We calculated volume per atom and band gap for 14 crystals that contain oxygen with LDA. VASP 6.6.1 was used for all runs. The results are listed below.

| crystal | structure | volume per atom (Å³) | band gap (eV) |
|---|---|---|---|
| TiGe2O6 | C222 | 17.35 | 4.12 |
| Nd2CuO4 | I4/mmm | 12.32 | 0.00 |
| WPb3O6 | Fm-3m | 15.29 | 0.00 |
| KScSn2O6 | Amm2 | 12.94 | 1.54 |
| BaSrTi2O6 | Pmma | 11.96 | 1.72 |
| Nb2O5 | I4/mmm | 18.47 | 0.96 |
| Rb2Cr2O7 | C2/c | 16.06 | 2.66 |
| In2O3 | R-3 | 13.14 | 1.28 |
| LaFeO3 | Imma | 10.78 | 0.00 |
| Zr2SnPbO6 | Pmm2 | 13.97 | 1.49 |
| Sr2TaSnO6 | P4/mmm | 13.25 | 0.00 |
| WMoO6 | P6/mmm | 14.78 | 0.22 |
| NaLaSn2O6 | Fm-3m | 12.77 | 1.94 |
| AlAuC2O6 | R-3 | 9.95 | 1.52 |

In this table the band gap and the volume per atom show no clear relation. Nb2O5 and AlAuC2O6 mark the two ends of the volume per atom range. The value is 18.47 Å³ for Nb2O5 and 9.95 Å³ for AlAuC2O6.